# Mean nearest-neighbour distance and basal-plane thermal expansion coefficient at 300 K in a set of crystals of two elements

The following table gives the mean nearest-neighbour distance and basal-plane thermal expansion coefficient at 300 K for 10 crystals of two elements. The values are results of PET-OMAD-S calculations run in UPET.

| crystal | structure | mean nearest-neighbour distance (Å) | basal-plane thermal expansion coefficient at 300 K (×10⁻⁶/K) |
|---|---|---|---|
| LuAu2 | I4/mmm | 2.94 | 15.4 |
| AlAs | wurtzite | 2.46 | 3.7 |
| Al5W | P6_322 | 2.74 | 12.8 |
| CaSe | P6_3/mmc | 2.87 | 12.5 |
| NbC | WC type | 2.26 | 4.8 |
| Hg2Pt | P4/mmm | 2.78 | 13.6 |
| NbIr | P4/mmm | 2.78 | 5.2 |
| IrRu | P-3m1 | 2.63 | 6.8 |
| VSi2 | I4/mmm | 2.53 | 8.1 |
| AlN | R3m | 1.89 | 3.0 |

Among the entries, LuAu2 has the largest basal-plane thermal expansion coefficient at 300 K, at 15.4 ×10⁻⁶/K, and AlN has the smallest basal-plane thermal expansion coefficient at 300 K, at 3.0 ×10⁻⁶/K. The data suggest that mean nearest-neighbour distance and basal-plane thermal expansion coefficient at 300 K are linked, in the sense that a larger basal-plane thermal expansion coefficient at 300 K is mostly found together with a larger mean nearest-neighbour distance. A counterexample is provided by NbIr and VSi2. The former has the larger mean nearest-neighbour distance, 2.78 Å as opposed to 2.53 Å, but the smaller basal-plane thermal expansion coefficient at 300 K, 5.2 ×10⁻⁶/K as opposed to 8.1 ×10⁻⁶/K. A similar mean nearest-neighbour distance does not imply a similar basal-plane thermal expansion coefficient at 300 K. For Al5W and NbIr, the mean nearest-neighbour distance is 2.74 Å and 2.78 Å, respectively, while the basal-plane thermal expansion coefficient at 300 K is 12.8 ×10⁻⁶/K and 5.2 ×10⁻⁶/K.